**Volume per atom, bulk modulus and Grüneisen parameter for a set of crystals that contain niobium**

For each of 12 crystals that contain niobium the table gives volume per atom, bulk modulus and Grüneisen parameter from PBEsol calculations run in VASP.

| crystal | volume per atom (Å³) | bulk modulus (GPa) | Grüneisen parameter at 300 K |
|---|---|---|---|
| NbMo2B6 (R-3m) | 8.81 | 307.9 | 1.856 |
| NbB2 (P6/mmm) | 9.09 | 303.1 | 1.706 |
| Zr2NbB6 (R-3m) | 9.73 | 267.0 | 1.427 |
| TiNb3C4 (Pm-3m) | 10.76 | 310.2 | 1.762 |
| Ta3NbC4 (P4/mmm) | 10.97 | 339.8 | 1.901 |
| ZrNbC2 (P4/mmm) | 11.80 | 276.4 | 1.849 |
| Ba2TiNbO6 (Fm-3m) | 13.13 | 179.3 | 1.698 |
| Nb2AsC (P6_3/mmc) | 14.03 | 223.3 | 1.566 |
| NbPdSi (Pnma) | 14.81 | 214.2 | 1.919 |
| Ta3NbP4 (C2) | 15.49 | 215.9 | 1.402 |
| NbWMo2 (Cmmm) | 15.90 | 265.3 | 1.581 |
| Nb3W (Fm-3m) | 16.89 | 215.8 | 1.730 |

A higher bulk modulus generally goes with a smaller volume per atom here, though not in every case. An exception: NbWMo2 has a higher bulk modulus than Ba2TiNbO6 (265.3 GPa against 179.3 GPa), yet its volume per atom is larger (15.90 Å³ against 13.13 Å³). The highest bulk modulus belongs to Ta3NbC4, at 339.8 GPa, and the lowest bulk modulus to Ba2TiNbO6, at 179.3 GPa.